**Formation energy and mean nearest-neighbour distance computed for crystals that contain iridium**

We calculated the formation energy and mean nearest-neighbour distance of 14 crystals that contain iridium with PBEsol, using VASP 6.6.1. The results are listed below.

```
crystal	formation energy (eV/atom)	mean nearest-neighbour distance (Å)
Ti2Zn5Ir (I4/mmm)	-0.267	2.65
BaNbIr6Si4 (P6/mmm)	-0.424	2.53
CoNiPt2Ir4Si8 (Cm)	-0.729	2.35
GaIr (Pnma)	-0.293	2.56
Al2PtIr (P-3m1)	-0.922	2.58
Al2CoIr (Heusler)	-0.793	2.53
Al2CuIr (P-6m2)	-0.365	2.57
CeIr2Si2 (I4/mmm)	-1.056	2.55
CuIrSbAs (P3m1)	-0.081	2.56
TiCo2IrSi4 (Pm)	-0.511	2.40
Co2Ir2Ru (I4/mmm)	0.030	2.54
Al5Ni2IrRu (Pmm2)	-0.236	2.45
CoCu4IrWMo (Amm2)	0.197	2.48
Fe4Ni4Ir (I4/mmm)	0.000	2.46
```

No clear trend links the formation energy to the mean nearest-neighbour distance across these crystals. The formation energy is highest for CoCu4IrWMo, at 0.197 eV/atom, and lowest for CeIr2Si2, at -1.056 eV/atom. The mean formation energy is -0.680 eV/atom among the 4 crystals that contain silicon and -0.273 eV/atom among the rest.